The table lists the minimum direct gaps of 7 crystals that contain magnesium, calculated with PBE0@PBE in GPAW 26.7.0. The geometries used here were relaxed with PBE beforehand. Unlike the other columns, the mean atomic mass is taken from the formula.

| crystal | mean atomic mass (u) | minimum direct gap (eV) |
|---|---|---|
| MgMoH2O5 (P-1) | 22 | 6.7 |
| CaMgF4 (Cmc2_1) | 23 | 9.7 |
| Mg3Zn2CdO6 (Cm) | 34 | 3.6 |
| MgCd2SeS2 (P3m1) | 65 | 2.6 |
| MgCdSe2 (R3m) | 74 | 2.7 |
| MgPbTeSe (P3m1) | 110 | 3.1 |
| MgZnHgTe3 (P3m1) | 112 | 1.7 |

CaMgF4 has the largest minimum direct gap in the table, 9.7 eV, and MgZnHgTe3 the smallest minimum direct gap, 1.7 eV. Where the minimum direct gap is larger, the mean atomic mass is usually lower. MgPbTeSe goes against this: its minimum direct gap is larger than that of MgCd2SeS2 (3.1 eV against 2.6 eV), yet its mean atomic mass is higher (110 u against 65 u). Mean minimum direct gap: 2.8 eV for the 3 crystals that contain selenium, 5.4 eV for the others.